For 8 films with (110) faces we compute the mean nearest-neighbour distance and surface energy with PET-OMAD-S+D3(BJ), using UPET, and collect the results in the table below.

```
crystal       crystal structure    film  mean nearest-neighbour distance (Å)  surface energy (J/m²)
GaAlSb2(110)              I-42d   8.7 Å                                 2.63                  0.813
MgO(110)              rock salt  22.5 Å                                 2.07                  2.875
HfO2(110)                Pca2_1   7.2 Å                                 2.01                  2.067
NaLiCl2(110)             P4/mmm  13.4 Å                                 2.56                  0.327
HfSiO4(110)               F-43m   5.8 Å                                 1.67                  1.561
SnO2(110)                rutile   6.7 Å                                 2.01                  1.371
AgGaS2(110)               I-42d  10.0 Å                                 2.29                  0.684
AlP(110)            zinc blende  17.5 Å                                 2.34                  1.313
```

The table shows a general tendency for the surface energy to drop as the mean nearest-neighbour distance grows. Compare MgO(110) with HfSiO4(110). The mean nearest-neighbour distance of MgO(110) is larger (2.07 Å against 1.67 Å), while its surface energy is higher (2.875 J/m² against 1.561 J/m²). Among these crystals, MgO(110) has the highest surface energy, 2.875 J/m², and NaLiCl2(110) the lowest, 0.327 J/m².